## Computed density and volume per atom of crystals that contain silicon

The values of density and volume per atom shown here for 14 crystals that contain silicon come from PBE calculations carried out in the unnamed code. Unlike the other columns, the mean atomic mass comes straight from the formula rather than from the calculations.

| crystal | mean atomic mass (u) | density (g/cm³) | volume per atom (Å³) |
|---|---|---|---|
| HfWSi3 (Pmmn) | 89.3 | 8.80 | 16.86 |
| SiTe4H (P4/mmm) | 89.9 | 5.04 | 29.60 |
| WSi2C3 (Pmmm) | 46.0 | 4.54 | 16.83 |
| BaY3Si (R-3m) | 86.4 | 4.04 | 35.48 |
| SiC (I4/mmm) | 20.0 | 4.00 | 8.32 |
| SiC (NiAs type) | 20.0 | 3.66 | 9.09 |
| SiC (P-4) | 20.0 | 3.17 | 10.50 |
| Si5Br2 (P4/mmm) | 42.9 | 3.17 | 22.48 |
| RbSr3AlSi3 (Pm-3m) | 57.4 | 3.08 | 30.93 |
| ScSi2 (I4/mmm) | 33.7 | 3.08 | 18.19 |
| KSc3Si4 (Im-3m) | 35.8 | 3.00 | 19.78 |
| Mg2Si3N3 (Cmm2) | 21.9 | 2.59 | 14.04 |
| KSi3 (I-4m2) | 30.8 | 2.30 | 22.28 |
| SiC4 (P6/mmm) | 15.2 | 2.25 | 11.23 |

Crystals with a larger volume per atom mostly show a higher mean atomic mass as well, with some exceptions. This does not hold for Si5Br2 and HfWSi3. The volume per atom of Si5Br2 is larger (22.48 Å³ against 16.86 Å³), but its mean atomic mass of 42.9 u is lower than the 89.3 u of HfWSi3. The volume per atom of HfWSi3 and of WSi2C3 is nearly identical, at 16.86 Å³ and 16.83 Å³, yet the mean atomic mass is 89.3 u for HfWSi3 and 46.0 u for WSi2C3. The 5 crystals that contain carbon have a mean volume per atom of 11.19 Å³, compared with 23.29 Å³ for the rest. In this set, SiC (I4/mmm) has the smallest volume per atom, at 8.32 Å³, and BaY3Si the largest volume per atom, at 35.48 Å³.